**Sheets that contain molybdenum and their calculated net spin moment per atom and energy above the bulk**

Below are the net spin moment per atom and energy above the bulk of 6 sheets that contain molybdenum. They were calculated with PBE+D3(BJ). The program was VASP.

| crystal | form | net moment per atom (μB) | energy above the bulk (J/m²) |
|---|---|---|---|
| V2WMoO10 | 2 layers | 0.14 | 0.645 |
| Cr2MoS6 | 2 layers | 0.26 | 0.587 |
| CrMoGe2Te6 | 2 layers | 0.55 | 0.507 |
| YMoSe3 | single layer | 0.24 | 0.510 |
| VMo2Se2S4 | 2 layers | 0.05 | 0.625 |
| VMoTeS3 | 2 layers | 0.05 | 0.648 |

Consider the 3 crystals that contain vanadium. Their net spin moment per atom has a mean of 0.08 μB. The other crystals have a mean net spin moment per atom of 0.35 μB. The table shows a tendency. The energy above the bulk mostly falls as the net spin moment per atom grows. V2WMoO10 and VMo2Se2S4 form an exception. V2WMoO10 has the larger net spin moment per atom of the two, with 0.14 μB against 0.05 μB. Its energy above the bulk, however, is higher, with 0.645 J/m² against 0.625 J/m².